This section reports the defect formation energy and maximum shift of a host atom of 10 point defects in crystals that contain tungsten. The values were calculated with UPET 0.3.1, using PET-MAD-S 1.6.

\begin{tabular}{lrrrr}
\hline
crystal & crystal structure & defect & defect formation energy (eV) & max. shift of a host atom (Å) \\
\hline
WMoN2 & P3m1 & Mo vacancy (site 1 of 2), cell of 31 atoms & -0.25 & 0.15 \\
WMo2S6 & – & Mo-on-W antisite, sheet, cell of 36 atoms & -0.22 & 0.01 \\
TiWSi4 & F222 & Si vacancy (next to 5 Si, 3 Ti and 2 W), cell of 35 atoms & 1.30 & 0.13 \\
TiAl4W & Amm2 & Ti vacancy, cell of 35 atoms & 2.22 & 0.09 \\
ZrWN2 & P-6m2 & N vacancy (next to 2 W and 3 Zr), cell of 31 atoms & 1.18 & 0.23 \\
NbWS4 & – & Nb vacancy, sheet, cell of 35 atoms & 6.74 & 0.12 \\
WSi2 & I4/mmm & Si-on-W antisite, cell of 27 atoms & 3.65 & 0.04 \\
TaW3N4 & Amm2 & N vacancy (next to 1 Ta and 5 W), cell of 23 atoms & 0.87 & 0.07 \\
Al5CuWMo & P4/mmm & Al vacancy (next to 6 Al, 2 Cu, 2 Mo and 2 W), cell of 31 atoms & 2.60 & 0.13 \\
WMo3N4 & P-3m1 & C interstitial, cell of 33 atoms & 3.25 & 0.58 \\
\hline
\end{tabular}

For the crystals listed here, the maximum shift of a host atom and the defect formation energy appear to be unrelated. The mean maximum shift of a host atom is 0.26 Å among the 4 crystals that contain nitrogen and 0.09 Å among those that do not.